This table contains minimum direct gaps of 15 crystals that contain iodine. The values come from PBEsol calculations run in VASP 6.6.1. The geometries were taken from a previous relaxation with PBE. Unlike the other columns, the mean atomic mass does not come from the calculations but from the formula.

```
crystal      structure  mean atomic mass (u)  minimum direct gap (eV)
Na3LiI4           R-3m                 72.94                     3.53
Na5I2Cl3          C2/m                 47.51                     3.38
LiPbIO            C2/m                 89.26                     2.42
PbI2            rutile                153.67                     2.11
Tl3ICl2          P-6m2                135.16                     1.97
Tl3I2Br          P-6m2                157.81                     1.89
CsMnI3        P6_3/mmc                113.71                     1.81
Cs2Pb2I3Br3       Pmmm                130.06                     1.36
Ag3I2Br          P-6m2                109.55                     0.70
Zr2Fe2AsI          R3m                 82.66                     0.54
Cs2Ge2I3Br3       Pmmm                103.15                     0.50
Cs2RbSn3I9       P-3m1                123.30                     0.41
Cs4NbBiI12        R-3m                130.91                     0.38
Cs2Sn2I3Br3       Pmmm                112.37                     0.36
Cs2SnI6          Fm-3m                127.33                     0.20
```

Minimum direct gap and mean atomic mass show no consistent connection in these data. Averaged over the 3 entries that contain tin, the minimum direct gap is 0.32 eV, compared with 1.72 eV for the rest.